The table lists the elastic constant C11 and band gap of 10 crystals that contain chlorine, calculated with PBE in VASP.

| crystal | C11 (GPa) | band gap (eV) |
|---|---|---|
| KSrCl3 (P4/mbm) | 27 | 4.73 |
| CsRbHfCl6 (F-43m) | 14 | 4.21 |
| CsLiBrCl (P4/nmm) | 23 | 4.12 |
| CdCl2 (I-42d) | 6 | 3.35 |
| TlCl (rock salt) | 37 | 2.56 |
| Na3CuCl4 (P-43m) | 26 | 1.79 |
| Ca6SbPCl6 (P4/mmm) | 82 | 1.76 |
| CuCl (wurtzite) | 60 | 0.56 |
| Mg2CdSbCl3 (P4/mmm) | 77 | 0.00 |
| Ag2Cl (CdI2 type) | 60 | 0.00 |

A higher elastic constant C11 mostly goes with a smaller band gap in these crystals. A deviation: KSrCl3 has elastic constant C11 27 GPa and band gap 4.73 eV, while CdCl2 has elastic constant C11 6 GPa and band gap 3.35 eV. Although the elastic constant C11 of KSrCl3 is higher, its band gap is larger. Another exception concerns Ca6SbPCl6 and Ag2Cl. Although Ca6SbPCl6 has a higher elastic constant C11 than Ag2Cl (82 GPa against 60 GPa), its band gap is larger: 1.76 eV against 0.00 eV. With PBE, calculated band gaps usually fall below the measured values.